Computed values of distance to the site's neighbours and maximum gap near the Fermi level: point defects in crystals that contain yttrium

Values of distance to the site's neighbours and maximum gap near the Fermi level are given for 12 point defects in crystals that contain yttrium. All were calculated with PBEsol in Quantum ESPRESSO.

```json
[
  {"crystal": "Y3Au3Sb4", "crystal structure": "I-43d", "defect": "8.33% Hg", "mean distance to neighbours (Å)": 2.9580, "max. gap near the Fermi level (eV)": 0.520},
  {"crystal": "Y2Sc2AlN5", "crystal structure": "R3m", "defect": "Ba-doped, cell of 30 atoms", "mean distance to neighbours (Å)": 2.9506, "max. gap near the Fermi level (eV)": 0.573},
  {"crystal": "La2Y2N3F3", "crystal structure": "Pm", "defect": "25% Sr", "mean distance to neighbours (Å)": 2.6044, "max. gap near the Fermi level (eV)": 1.198},
  {"crystal": "LaYAl2O6", "crystal structure": "Imm2", "defect": "Sc-doped, cell of 40 atoms", "mean distance to neighbours (Å)": 2.5928, "max. gap near the Fermi level (eV)": 3.843},
  {"crystal": "YGa4InN6", "crystal structure": "P3m1", "defect": "As-doped, cell of 36 atoms", "mean distance to neighbours (Å)": 2.4173, "max. gap near the Fermi level (eV)": 0.764},
  {"crystal": "Y3ScO6", "crystal structure": "R3", "defect": "Bi-doped, cell of 30 atoms", "mean distance to neighbours (Å)": 2.3724, "max. gap near the Fermi level (eV)": 3.364},
  {"crystal": "YCuO2", "crystal structure": "R-3m", "defect": "Pb-doped, cell of 28 atoms", "mean distance to neighbours (Å)": 2.3384, "max. gap near the Fermi level (eV)": 1.606},
  {"crystal": "Y3Sc3InN7", "crystal structure": "R3m", "defect": "Ga-doped, cell of 42 atoms", "mean distance to neighbours (Å)": 2.2904, "max. gap near the Fermi level (eV)": 0.443},
  {"crystal": "Y3Sc2InN6", "crystal structure": "P3m1", "defect": "Zr-doped, cell of 36 atoms", "mean distance to neighbours (Å)": 2.2542, "max. gap near the Fermi level (eV)": 0.344},
  {"crystal": "Y2Si2O7", "crystal structure": "P2_1/c", "defect": "25% Zr", "mean distance to neighbours (Å)": 2.1875, "max. gap near the Fermi level (eV)": 4.538},
  {"crystal": "YSc2AlN4", "crystal structure": "C2", "defect": "25% Ge", "mean distance to neighbours (Å)": 2.1708, "max. gap near the Fermi level (eV)": 0.256},
  {"crystal": "YGa2InN4", "crystal structure": "I-4", "defect": "Hf-doped, cell of 32 atoms", "mean distance to neighbours (Å)": 2.0791, "max. gap near the Fermi level (eV)": 1.301}
]
```

Across the table, the distance to the site's neighbours ranges from 2.0791 Å for Hf-doped YGa2InN4 to 2.9580 Å for Y3Au3Sb4 with 8.33% Hg. The data give no consistent trend of distance to the site's neighbours with maximum gap near the Fermi level. The 4 crystals that contain indium have a mean distance to the site's neighbours of 2.2603 Å, the remaining ones a mean of 2.5219 Å.